In the table that follows, each of 6 hydrogen-doped crystals that contain oxygen is listed with its distance to the site's neighbours, density of states near the Fermi level and change in volume per atom, as calculated in VASP with PBEsol.

| crystal | crystal structure | defect | mean distance to neighbours (Å) | DOS within 0.4 eV of the Fermi level (states/eV per atom) | change in volume (%) |
|---|---|---|---|---|---|
| CuO | P4_2/mmc | H-doped, cell of 32 atoms | 1.7935 | 0.519 | −1.4 |
| CaPd3O4 | Pm-3n | H-doped, cell of 32 atoms | 1.8434 | 0.263 | −0.7 |
| ReW3O12 | P4/mmm | H-doped, cell of 32 atoms | 1.9221 | 0.152 | −0.4 |
| OsO2 | P4_2/mnm | H-doped, cell of 24 atoms | 1.9337 | 0.567 | −0.7 |
| BaSrNb2O6 | Fm-3m | H-doped, cell of 30 atoms | 2.0242 | 0.296 | −0.1 |
| Zr3O | R-3c | H-doped, cell of 32 atoms | 2.2795 | 0.653 | 0.0 |

- The change in volume per atom and the distance to the site's neighbours tend to rise together: where the change in volume per atom is larger, the distance to the site's neighbours is usually larger too.
- One exception is H-doped ReW3O12 compared with H-doped OsO2. Its change in volume per atom of −0.4 % exceeds the −0.7 % of H-doped OsO2, while its distance to the site's neighbours of 1.9221 Å is smaller than the 1.9337 Å of H-doped OsO2.
- The change in volume per atom ranges from −1.4 % for H-doped CuO up to 0.0 % for H-doped Zr3O.